# Calculation results for crystals that contain tin, elastic constant C12, elastic constant C11, shear modulus and elastic constant C44

The unnamed code was used with rVV10 to calculate the elastic constant C12, elastic constant C11, shear modulus and elastic constant C44 of 10 crystals that contain tin. The table gives the results.

```
crystal             C12 (GPa)  C11 (GPa)  shear modulus (GPa)  C44 (GPa)
GeSn3I8 (R-3m)           12.4         29                  7.0       5.64
Ge3SnI8 (R-3m)           13.0         36                  8.6       6.14
Nb3SnS8 (P-3m1)          19.9        127                 26.8      12.79
ScGeSnSbTe5 (P3m1)       21.5         73                 23.3      29.04
SnSb2Te2Se2 (R3m)        22.0         75                 20.5      25.49
Sn3TeSe8 (R-3m)          27.1         80                 14.7       8.36
Sn3Te5Se (R3)            30.9         59                  8.7       6.10
PtSnS4 (P-3m1)           44.3        151                 25.9      13.48
Pt3SnS8 (P-3m1)          47.7        171                 30.7      19.62
BaSnO2 (P4mm)            83.2         88                 18.7      28.56
```

For Pt3SnS8, the shear modulus is 30.7 GPa. No other crystal here reaches that. At the other end stands GeSn3I8, with 7.0 GPa. In most pairs of crystals, the one with the higher elastic constant C11 also has the higher shear modulus. Sn3TeSe8 and ScGeSnSbTe5 break the tendency. With 80 GPa, the elastic constant C11 of Sn3TeSe8 is higher than the 73 GPa of ScGeSnSbTe5. Its shear modulus, 14.7 GPa, is lower than the 23.3 GPa of ScGeSnSbTe5.